## Computed density and lattice parameter a of crystals of space group R3m that contain arsenic

Using tblite at the GFN1-xTB level, we obtain the density and lattice parameter a of 7 crystals of space group R3m that contain arsenic, listed in the table. The mean atomic mass does not come from the calculations. It follows from the formula.

```
crystal,mean atomic mass (u),density (g/cm³),a (Å)
In5SbAs2P2,91,5.3,4.31
Ga7Sb2As4P,76,5.0,4.14
AlGa4SbAs4,73,4.9,4.11
Ga4As3P,67,4.7,4.06
Al6GaAs6P,51,3.9,3.96
Al3BAs4,49,4.2,3.80
Al2AsP,40,3.1,3.93
```

The lattice parameter a spans from 3.80 Å for Al3BAs4 to 4.31 Å for In5SbAs2P2. Crystals with a larger lattice parameter a mostly have a higher mean atomic mass as well.

A case that does not fit is the comparison of Al2AsP (lattice parameter a 3.93 Å, mean atomic mass 40 u) with Al3BAs4 (lattice parameter a 3.80 Å, mean atomic mass 49 u), where the larger lattice parameter a is accompanied by a lower mean atomic mass. Averaging over the 3 crystals that contain antimony, we obtain a lattice parameter a of 4.19 Å. The remaining crystals average 3.94 Å.